Calculated change in volume per atom, distance to the site's neighbours and density of states near the Fermi level of zinc-doped crystals

Each of the 14 zinc-doped crystals below was calculated with PBE in the unnamed plane-wave code, and the table gives the resulting change in volume per atom, distance to the site's neighbours and density of states near the Fermi level.

```
crystal     crystal structure                      defect  change in volume (%)  mean distance to neighbours (Å)  DOS within 0.4 eV of the Fermi level (states/eV per atom)
Li5Al4                   C2/m  Zn-doped, cell of 72 atoms                 −0.31                             2.90                                                       0.17
Nb3Al8                   C2/m  Zn-doped, cell of 33 atoms                 −0.03                             2.84                                                       0.41
Al4NiCuPt2               Amm2  Zn-doped, cell of 32 atoms                  0.06                             2.81                                                       0.29
CrAl10W                  P312  Zn-doped, cell of 36 atoms                 −0.02                             2.79                                                       0.28
Al5Cu3Ru2              P4/mmm  Zn-doped, cell of 40 atoms                  0.15                             2.79                                                       0.36
PdSi                     Pnma  Zn-doped, cell of 32 atoms                  0.02                             2.65                                                       0.26
LaNi2             cubic Laves  Zn-doped, cell of 24 atoms                  1.54                             2.61                                                       0.73
Fe3CoNi2                 Pmmm  Zn-doped, cell of 36 atoms                  0.47                             2.56                                                       0.95
CoNiCu2                    Cm  Zn-doped, cell of 24 atoms                  0.88                             2.56                                                       0.95
Y2AlSi2                  Immm  Zn-doped, cell of 35 atoms                  0.39                             2.54                                                       0.49
Ni2B                   I4/mcm  Zn-doped, cell of 24 atoms                  1.41                             2.51                                                       0.56
Ni                        fcc  Zn-doped, cell of 27 atoms                  0.68                             2.51                                                       1.49
Ga4B2SbP5                P3m1  Zn-doped, cell of 48 atoms                 −0.20                             2.31                                                       0.08
AlGaPN                   Pmm2  Zn-doped, cell of 32 atoms                 −0.24                             2.24                                                       0.13
```

The density of states near the Fermi level ranges from 0.08 states/eV per atom for Zn-doped Ga4B2SbP5 up to 1.49 states/eV per atom for Zn-doped Ni. As a tendency, the crystals with the larger changes in volume per atom are also those with the higher densities of states near the Fermi level, with some exceptions.

One case against the tendency: Zn-doped LaNi2 has a change in volume per atom of 1.54 % and Zn-doped Ni one of 0.68 %, but the density of states near the Fermi level of Zn-doped LaNi2 (0.73 states/eV per atom) is lower than that of Zn-doped Ni (1.49 states/eV per atom). The 6 crystals that contain nickel have a mean density of states near the Fermi level of 0.83 states/eV per atom, the others one of 0.27 states/eV per atom.